**A table of crystals that contain gold: volume per atom and elastic constant C11**

Using PBEsol in GPAW, we calculated the volume per atom and elastic constant C11 of 12 crystals that contain gold, and the results are collected in the table below. The mean atomic mass needs no calculation of this kind, as it follows from the formula alone.

| crystal | structure | volume per atom (Å³) | C11 (GPa) | mean atomic mass (u) |
|---|---|---|---|---|
| Zn2AgAu | Heusler | 15.22 | 139.81 | 108.90 |
| Au3Pd | Cu3Au type | 16.59 | 200.42 | 174.33 |
| InAuPd2 | P-3m1 | 16.80 | 151.16 | 131.16 |
| CdAu | CsCl type | 18.28 | 117.45 | 154.69 |
| HfAu | CsCl type | 19.03 | 157.92 | 187.73 |
| LuAu | CsCl type | 21.10 | 154.83 | 185.97 |
| KMnAuS2 | I-4m2 | 21.69 | 79.13 | 71.03 |
| ScAuSn | half-Heusler | 22.03 | 151.55 | 120.21 |
| CaAuSb | half-Heusler | 25.16 | 104.53 | 119.60 |
| Ba2AuPtAs2 | P-6m2 | 26.18 | 137.30 | 136.09 |
| InCd2AuSe4 | I-42m | 27.56 | 68.36 | 106.56 |
| GaAuHg2Te4 | I-4 | 31.96 | 61.65 | 147.28 |

A larger volume per atom tends to go with a lower elastic constant C11 in this table. The comparison of HfAu with Zn2AgAu goes against the trend. With 19.03 Å³ to 15.22 Å³, HfAu has the larger volume per atom, but with 157.92 GPa to 139.81 GPa, its elastic constant C11 is the higher of the two. ScAuSn and CdAu break the pattern too: ScAuSn has the larger volume per atom (22.03 Å³ against 18.28 Å³), yet its elastic constant C11, at 151.55 GPa, is higher than that of CdAu (117.45 GPa).